Below are 8 crystals of two elements with their density of states near the Fermi level, maximum zone-centre phonon frequency without LO shift and volume per atom, all calculated with LDA using CP2K 2026.2.

| crystal | DOS within 0.2 eV of the Fermi level (states/eV per atom) | max. phonon at Γ, no LO shift (cm⁻¹) | volume per atom (Å³) |
|---|---|---|---|
| BP (Fmm2) | 0.03 | 990 | 15.891 |
| Ti2N (rutile) | 0.47 | 675 | 11.753 |
| BiTe (rock salt) | 0.75 | 101 | 32.381 |
| ZrCr2 (cubic Laves) | 0.67 | 362 | 14.120 |
| Ni3Sb (Cu3Au type) | 0.87 | 261 | 12.220 |
| Ni3P (Cu3Au type) | 0.94 | 328 | 9.987 |
| Ti2N (I4_1/amd) | 0.40 | 672 | 12.045 |
| FeP (NiAs type) | 0.85 | 379 | 11.313 |

The density of states near the Fermi level ranges from 0.03 states/eV per atom for BP to 0.94 states/eV per atom for Ni3P. Crystals with a higher maximum zone-centre phonon frequency without LO shift mostly have a lower density of states near the Fermi level. The tendency does not hold for Ni3P against BiTe. With a maximum zone-centre phonon frequency without LO shift of 328 cm⁻¹ against 101 cm⁻¹, Ni3P still has a density of states near the Fermi level of 0.94 states/eV per atom, which is higher than the 0.75 states/eV per atom of BiTe.